### Distance to the site's neighbours and gap between filled and empty levels across point defects in crystals that contain sulfur

The table below holds calculated values of distance to the site's neighbours and gap between filled and empty levels for 8 point defects in crystals that contain sulfur. All of them come from r2SCAN runs in the unnamed plane-wave code.

```
crystal    crystal structure                             defect  mean distance to neighbours (Å)  gap between filled and empty levels (eV)
Ti3SnS8                    –  Sc-doped, sheet, cell of 36 atoms                             2.56                                       0.0
Ge2Se3S                   C2                           4.17% As                             2.44                                       1.0
Mg2InCuS4              I-42m         Ag-doped, cell of 32 atoms                             2.53                                       1.6
RbLuSO                   R3m          I-doped, cell of 28 atoms                             3.01                                       0.0
AlAgS2                  P3m1                           2.78% Te                             2.62                                       1.9
Ag2HgSiS4              I-42m         Ga-doped, cell of 32 atoms                             2.49                                       0.0
PbS                rock salt                           12.5% Mg                             2.79                                       0.6
Cu2SiS3                   Cc         In-doped, cell of 36 atoms                             2.46                                       0.0
```

The table reveals no clear link between the gap between filled and empty levels and the distance to the site's neighbours.